All of the numbers in the following table come from calculations with PBE, run in the unnamed code. They give the formation energy and mean nearest-neighbour distance of 19 crystals of space group R3m.

| crystal | formation energy (eV/atom) | mean nearest-neighbour distance (Å) |
|---|---|---|
| Ga7Sb6N | 0.01 | 2.5337 |
| MnZnSe2 | -0.54 | 2.5029 |
| Cd5Te4Se | -0.48 | 2.8083 |
| BaTi2PbO6 | -2.70 | 2.0217 |
| CdRuBiP | 0.04 | 2.6483 |
| NaHClF | -1.71 | 1.6037 |
| YAlGa2N4 | -0.55 | 2.1670 |
| Al5P3N2 | -0.61 | 2.1141 |
| Al3InSb4 | -0.14 | 2.7105 |
| ScBiO3 | -2.32 | 2.0628 |
| YSc5In2N8 | -1.28 | 2.2887 |
| Na2Li2AsBr | -0.81 | 2.7111 |
| Ti4CrFe2Co | -0.31 | 2.5525 |
| Nb3Co7Mo3 | -0.14 | 2.4881 |
| K2Li2AsBr | -0.75 | 2.9061 |
| Rb2PtBr3Cl3 | -1.20 | 2.7047 |
| Al4SiC2 | 0.18 | 2.1377 |
| CoNiPdWSi8 | -0.21 | 2.3746 |
| Si7GeC8 | -0.18 | 1.9007 |

If we compare the mean nearest-neighbour distance with the formation energy, no clear pattern appears in these data. Reading down the column, we find that the mean nearest-neighbour distance is largest for K2Li2AsBr, at 2.9061 Å, and smallest for NaHClF, at 1.6037 Å. A calculation of this kind does not reveal whether each crystal can be made in practice, and some of the crystals here exist only on paper.